Listed below are 9 crystals of space group Cm together with their band gap and density, each obtained from a PBE calculation in VASP.

| crystal | band gap (eV) | density (g/cm³) |
|---|---|---|
| Mg6Te3Se2S | 1.8 | 3.35 |
| MnCdS2 | 1.2 | 4.07 |
| Zn5Te2Se2S | 0.9 | 5.11 |
| YScB2N4 | 0.7 | 3.50 |
| Ga4SbAs4P | 0.3 | 4.86 |
| TiTa5C2N4 | 0.0 | 12.23 |
| W4Si5Ge3 | 0.0 | 10.55 |
| ZrTa2Co8Ir | 0.0 | 12.21 |
| Si2Sn | 0.0 | 3.88 |

Crystals with a larger band gap tend, on the whole, to have a lower density. One departure from the trend involves Zn5Te2Se2S and Si2Sn. The band gap is 0.9 eV for Zn5Te2Se2S and 0.0 eV for Si2Sn, whereas the density is 5.11 g/cm³ and 3.88 g/cm³ respectively, so the density of Zn5Te2Se2S is higher despite its larger band gap. Of the crystals listed, TiTa5C2N4 has the highest density, at 12.23 g/cm³, and Mg6Te3Se2S the lowest density, at 3.35 g/cm³. If the table is divided according to whether the crystals contain sulfur, the 3 that do have a mean density of 4.18 g/cm³ and the rest 7.87 g/cm³.